None of the values below were measured. The mean nearest-neighbour distance, formation energy and effective electron mass of these 8 crystals that contain gallium were calculated with PBE in VASP 6.6.1.

```
crystal              mean nearest-neighbour distance (Å)  formation energy (eV/atom)  electron mass (mₑ)
Ga2In4AsP5 (Pm)                                   2.4821                     −0.2700               0.038
Al2GaIn5P8 (Amm2)                                 2.4476                     −0.3402               0.096
YSc2GaN4 (R-3m)                                   2.2637                     −1.3243               0.343
Al2GaBP4 (Pm)                                     2.1891                     −0.3611               0.328
ScGaInN3 (I4mm)                                   2.1240                     −0.4431               0.111
Al3Ga4InN8 (R-3m)                                 2.1055                     −0.3221               0.303
Zn2GaIn3O8 (R-3m)                                 2.0712                     −1.5567               0.178
Zn2AlGaIn2O8 (C2/m)                               2.0101                     −1.8077               0.217
```

Looking at mean nearest-neighbour distance alone, Ga2In4AsP5 leads with 2.4821 Å, and Zn2AlGaIn2O8 trails with 2.0101 Å. By and large, the higher the formation energy, the larger the mean nearest-neighbour distance. The tendency has exceptions, among them Al3Ga4InN8 and YSc2GaN4. Although the formation energy of Al3Ga4InN8 is higher, at −0.3221 eV/atom against −1.3243 eV/atom, its mean nearest-neighbour distance is smaller: 2.1055 Å against 2.2637 Å.